Listed here are mean nearest-neighbour distance and density for 8 crystals of the WC type. They were obtained from calculations with the unnamed plane-wave code at the HISS level. The mean atomic mass requires no calculation beyond the formula of each crystal.

```json
[
  {"crystal": "YTe", "mean nearest-neighbour distance (Å)": 3.1067, "mean atomic mass (u)": 108.3, "density (g/cm³)": 6.13},
  {"crystal": "LuTe", "mean nearest-neighbour distance (Å)": 3.0532, "mean atomic mass (u)": 151.3, "density (g/cm³)": 9.05},
  {"crystal": "HfTe", "mean nearest-neighbour distance (Å)": 2.8820, "mean atomic mass (u)": 153.0, "density (g/cm³)": 11.02},
  {"crystal": "AlAg", "mean nearest-neighbour distance (Å)": 2.7853, "mean atomic mass (u)": 67.4, "density (g/cm³)": 6.74},
  {"crystal": "TiTe", "mean nearest-neighbour distance (Å)": 2.7586, "mean atomic mass (u)": 87.7, "density (g/cm³)": 7.13},
  {"crystal": "MoAs", "mean nearest-neighbour distance (Å)": 2.5196, "mean atomic mass (u)": 85.4, "density (g/cm³)": 9.13},
  {"crystal": "MoP", "mean nearest-neighbour distance (Å)": 2.4255, "mean atomic mass (u)": 63.5, "density (g/cm³)": 7.58},
  {"crystal": "MoC", "mean nearest-neighbour distance (Å)": 2.1694, "mean atomic mass (u)": 54.0, "density (g/cm³)": 8.96}
]
```

Crystals with a higher mean atomic mass tend to have a larger mean nearest-neighbour distance as well, though not in every case. The tendency does not hold for HfTe compared with YTe. With a higher mean atomic mass (153.0 u, against 108.3 u for YTe), HfTe has a smaller mean nearest-neighbour distance, 2.8820 Å against 3.1067 Å. The mean nearest-neighbour distance ranges from 2.1694 Å for MoC to 3.1067 Å for YTe.